# Ionisation energy, electron affinity and band gap of single layers

The table lists the ionisation energy, electron affinity and band gap of 9 single layers. All values were calculated with revTPSS in VASP 6.6.1. Relaxation of the structures was done earlier, with PBEsol.

| crystal | ionisation energy (eV) | electron affinity (eV) | band gap (eV) |
|---|---|---|---|
| CrSnTe3 | 4.8 | 4.568 | 0.22 |
| AuBr | 5.9 | 5.521 | 0.41 |
| HfSnS4 | 6.6 | 6.186 | 0.41 |
| BiSbTeSe2 | 5.6 | 4.660 | 0.96 |
| Al4PN3 | 4.9 | 3.059 | 1.87 |
| AgBr | 6.4 | 4.436 | 1.96 |
| CuBr | 5.2 | 3.504 | 1.72 |
| GaSbS3 | 6.0 | 4.635 | 1.32 |
| Ti2SeS3 | 6.3 | 5.908 | 0.36 |

- The band gap is largest for AgBr (1.96 eV) and smallest for CrSnTe3 (0.22 eV).
- The electron affinity and the band gap tend to move in opposite directions. A larger electron affinity mostly goes with a smaller band gap.
- One exception is AuBr. It has a larger electron affinity than CrSnTe3 (5.521 eV against 4.568 eV), but a larger band gap (0.41 eV against 0.22 eV).
- CrSnTe3 and GaSbS3 are close in electron affinity (4.568 eV and 4.635 eV). They are far apart in band gap (0.22 eV and 1.32 eV).